I've put the net spin moment per atom and band gap on the k-point mesh of 8 crystals of space group C2/m into the table below. The figures come from PBE+U calculations run in VASP. Gaps under 0.1 eV are given as zero. Just to be clear, the mean atomic masses are not computed results but are simply derived from the formulae.

```
crystal	net moment per atom (μB)	mean atomic mass (u)	gap on the k-point mesh (eV)
FeMoPb2O6	0.40	66	0.4
Cd4CoO5	0.00	59	0.0
LuV4Ag3O12	0.01	45	0.0
CsVMo2O8	0.00	42	2.0
K3Fe2SbO6	0.00	37	2.0
V2FeCu3O6	0.00	37	1.2
Na3Fe3TeO8	0.87	33	1.4
Mg2V3FeO8	0.21	28	1.6
```

Split the table into the 5 crystals that contain iron and the rest, and the mean net spin moment per atom is 0.30 μB in the first group and 0.00 μB in the second. There is no obvious link between the net spin moment per atom and the mean atomic mass here.